For 9 crystals that contain aluminium, the volume per atom and density given here were obtained from calculations with optB88-vdW, performed in SIESTA. The column for mean atomic mass is derived from the composition of each crystal rather than from the calculations.

<table>
<tr><th>crystal</th><th>structure</th><th>volume per atom (Å³)</th><th>mean atomic mass (u)</th><th>density (g/cm³)</th></tr>
<tr><td>NbAl2Ru3</td><td>P-3m1</td><td>14.581</td><td>75</td><td>8.54</td></tr>
<tr><td>HfAlRu3N3</td><td>P-6m2</td><td>12.109</td><td>69</td><td>9.44</td></tr>
<tr><td>Zr3HfAlN3</td><td>P-6m2</td><td>14.283</td><td>65</td><td>7.57</td></tr>
<tr><td>AlCu6Ge</td><td>Pmm2</td><td>12.675</td><td>60</td><td>7.88</td></tr>
<tr><td>NaLiAl2Se4</td><td>C222_1</td><td>25.894</td><td>50</td><td>3.20</td></tr>
<tr><td>AlCuAg</td><td>P3m1</td><td>15.373</td><td>66</td><td>7.14</td></tr>
<tr><td>Mg14AlSb</td><td>P-6m2</td><td>22.423</td><td>31</td><td>2.26</td></tr>
<tr><td>AlCu2Ag</td><td>R3m</td><td>14.294</td><td>65</td><td>7.61</td></tr>
<tr><td>AlNiPtIr</td><td>R3m</td><td>14.147</td><td>118</td><td>13.88</td></tr>
</table>

Crystals with a higher density generally have a smaller volume per atom, although the relation is not strict. One deviation concerns NbAl2Ru3 and Zr3HfAlN3. The density is higher for NbAl2Ru3, at 8.54 g/cm³ against 7.57 g/cm³, but the volume per atom of NbAl2Ru3, 14.581 Å³, is larger than that of Zr3HfAlN3, 14.283 Å³. The mean atomic mass of NbAl2Ru3 is 75 u, whereas that of Zr3HfAlN3 is 65 u. Because density is this mass divided by the volume per atom, the heavier atoms of NbAl2Ru3 make it the denser crystal even though its volume per atom is larger. The volume per atom ranges from 12.109 Å³ for HfAlRu3N3 to 25.894 Å³ for NaLiAl2Se4.